The table below lists the band gap, ionisation energy and electron affinity of 15 films with (010) faces that contain oxygen, calculated with HSE06 in VASP. Note the two steps: the structures were relaxed with PBEsol, and the properties were calculated afterwards with a different method.

```json
[
  {"crystal": "ScAl2InO6(010)", "crystal structure": "P2_1/c", "film": "5.1 Å", "band gap (eV)": 3.706, "ionisation energy (eV)": 7.36, "electron affinity (eV)": 3.65},
  {"crystal": "Cd2SnO4(010)", "crystal structure": "–", "film": "10 Å, Cd at the surface", "band gap (eV)": 2.081, "ionisation energy (eV)": 6.91, "electron affinity (eV)": 4.83},
  {"crystal": "TiO2(010)", "crystal structure": "Pbca", "film": "13.8 Å", "band gap (eV)": 3.793, "ionisation energy (eV)": 8.82, "electron affinity (eV)": 5.02},
  {"crystal": "CsSO2F(010)", "crystal structure": "Pnma", "film": "12.6 Å", "band gap (eV)": 5.859, "ionisation energy (eV)": 7.49, "electron affinity (eV)": 1.63},
  {"crystal": "ZrTiO4(010)", "crystal structure": "Pc", "film": "14.9 Å", "band gap (eV)": 4.698, "ionisation energy (eV)": 8.20, "electron affinity (eV)": 3.50},
  {"crystal": "AlInO3(010)", "crystal structure": "Cc", "film": "12.1 Å", "band gap (eV)": 3.723, "ionisation energy (eV)": 7.70, "electron affinity (eV)": 3.98},
  {"crystal": "SnSiO4(010)", "crystal structure": "P2_1/c", "film": "9.1 Å", "band gap (eV)": 3.761, "ionisation energy (eV)": 9.09, "electron affinity (eV)": 5.33},
  {"crystal": "TiSiN2O(010)", "crystal structure": "Cc", "film": "8.7 Å", "band gap (eV)": 2.971, "ionisation energy (eV)": 5.95, "electron affinity (eV)": 2.98},
  {"crystal": "Si2N2O(010)", "crystal structure": "Cmc2_1", "film": "11.0 Å", "band gap (eV)": 4.610, "ionisation energy (eV)": 7.52, "electron affinity (eV)": 2.91},
  {"crystal": "Sc2TiSiO7(010)", "crystal structure": "Cm", "film": "8.7 Å", "band gap (eV)": 5.651, "ionisation energy (eV)": 7.47, "electron affinity (eV)": 1.82},
  {"crystal": "TiGeO4(010)", "crystal structure": "Cmmm", "film": "9.6 Å", "band gap (eV)": 2.305, "ionisation energy (eV)": 8.56, "electron affinity (eV)": 6.25},
  {"crystal": "Mg3ZnO4(010)", "crystal structure": "C2/m", "film": "6.0 Å", "band gap (eV)": 3.000, "ionisation energy (eV)": 5.81, "electron affinity (eV)": 2.81},
  {"crystal": "CdPdO3(010)", "crystal structure": "Cc", "film": "21.3 Å", "band gap (eV)": 0.165, "ionisation energy (eV)": 7.03, "electron affinity (eV)": 6.87},
  {"crystal": "SiSnSeO3(010)", "crystal structure": "–", "film": "9 Å, Se at the surface", "band gap (eV)": 1.584, "ionisation energy (eV)": 5.96, "electron affinity (eV)": 4.38},
  {"crystal": "ZrHfO4(010)", "crystal structure": "P2_1/m", "film": "5.4 Å", "band gap (eV)": 4.614, "ionisation energy (eV)": 6.79, "electron affinity (eV)": 2.18}
]
```

The band gap and the electron affinity tend to move in opposite directions in this table, although not every pair of crystals follows the pattern. Not every pair fits. Take TiO2(010) (band gap 3.793 eV, electron affinity 5.02 eV) and TiSiN2O(010) (band gap 2.971 eV, electron affinity 2.98 eV): TiO2(010) has the larger band gap, yet its electron affinity is larger. With 6.87 eV, the electron affinity of CdPdO3(010) is the largest in this table. The electron affinity of CsSO2F(010), 1.63 eV, is the smallest.